# Computed surface energy and mean nearest-neighbour distance of films with (001) faces

This table gives calculated values of the surface energy and mean nearest-neighbour distance for 9 films with (001) faces. All values come from r2SCAN calculations run in VASP.

```json
[
  {"crystal": "GeO2(001)", "crystal structure": "P4_12_12", "film": "12.6 Å", "surface energy (J/m²)": 1.693, "mean nearest-neighbour distance (Å)": 1.73},
  {"crystal": "SnO2(001)", "crystal structure": "Fd-3m", "film": "4.5 Å", "surface energy (J/m²)": 1.020, "mean nearest-neighbour distance (Å)": 2.04},
  {"crystal": "FeSi(001)", "crystal structure": "P2_13", "film": "11.1 Å", "surface energy (J/m²)": 2.050, "mean nearest-neighbour distance (Å)": 2.29},
  {"crystal": "IrSi(001)", "crystal structure": "P2_13", "film": "4.7 Å", "surface energy (J/m²)": 1.371, "mean nearest-neighbour distance (Å)": 2.39},
  {"crystal": "IrGe(001)", "crystal structure": "Pnma", "film": "6.3 Å", "surface energy (J/m²)": 1.593, "mean nearest-neighbour distance (Å)": 2.45},
  {"crystal": "ZrTiSi4(001)", "crystal structure": "C2/m", "film": "14.4 Å", "surface energy (J/m²)": 1.538, "mean nearest-neighbour distance (Å)": 2.50},
  {"crystal": "TiAl2(001)", "crystal structure": "I4_1/amd", "film": "18.1 Å", "surface energy (J/m²)": 1.715, "mean nearest-neighbour distance (Å)": 2.72},
  {"crystal": "Pt(001)", "crystal structure": "fcc", "film": "5.9 Å", "surface energy (J/m²)": 2.064, "mean nearest-neighbour distance (Å)": 2.74},
  {"crystal": "Cd(001)", "crystal structure": "I4/mmm", "film": "4.3 Å", "surface energy (J/m²)": 0.779, "mean nearest-neighbour distance (Å)": 3.06}
]
```

For these crystals, knowing the surface energy tells you little about the mean nearest-neighbour distance. Compare GeO2(001) and TiAl2(001). Their surface energy is almost equal, at 1.693 J/m² and 1.715 J/m², while the mean nearest-neighbour distance is 1.73 Å for GeO2(001) and 2.72 Å for TiAl2(001). The largest mean nearest-neighbour distance in the table belongs to Cd(001) and the smallest mean nearest-neighbour distance to GeO2(001).